Calculated volume per atom and Debye temperature of crystals of space group Cm

Calculations with GFN1-xTB in tblite 0.8.0 give the volume per atom and Debye temperature for each of the 15 crystals of space group Cm in the table.

```
crystal        volume per atom (Å³)  elastic Debye temperature (K)
In6SbAs3P2                    28.38                            189
AlGaInAs3                     23.55                            228
AlGa6Sb2As5                   24.96                            261
Ga5SbAs3P                     24.59                            281
Si5Ge8Sn3                     24.67                            305
Si2Ge3Sn                      24.48                            309
AlGa2In2AsP4                  23.47                            319
Al6SbAs4P                     22.07                            319
Al6Ga2As7P                    22.11                            322
Al6GaAs6P                     21.90                            330
Al3Ga3As4P2                   22.41                            333
Al2Ga2InAs2P3                 22.71                            335
Al2GaAs2P                     22.08                            345
Al3Ga3As2P4                   22.12                            370
Be6TeSe5                      17.78                            484
```

The highest Debye temperature belongs to Be6TeSe5, at 484 K. The lowest Debye temperature belongs to In6SbAs3P2, at 189 K. There is a general trend in the table. When the Debye temperature is higher, the volume per atom is in most cases smaller. An exception can be seen in Al2Ga2InAs2P3 and Al6SbAs4P. With a Debye temperature of 335 K against 319 K, Al2Ga2InAs2P3 has the higher Debye temperature, and still its volume per atom is larger: 22.71 Å³ against 22.07 Å³ for Al6SbAs4P. Among the crystals, 4 contain antimony. Their mean Debye temperature is 262 K, while the other crystals have a mean of 335 K.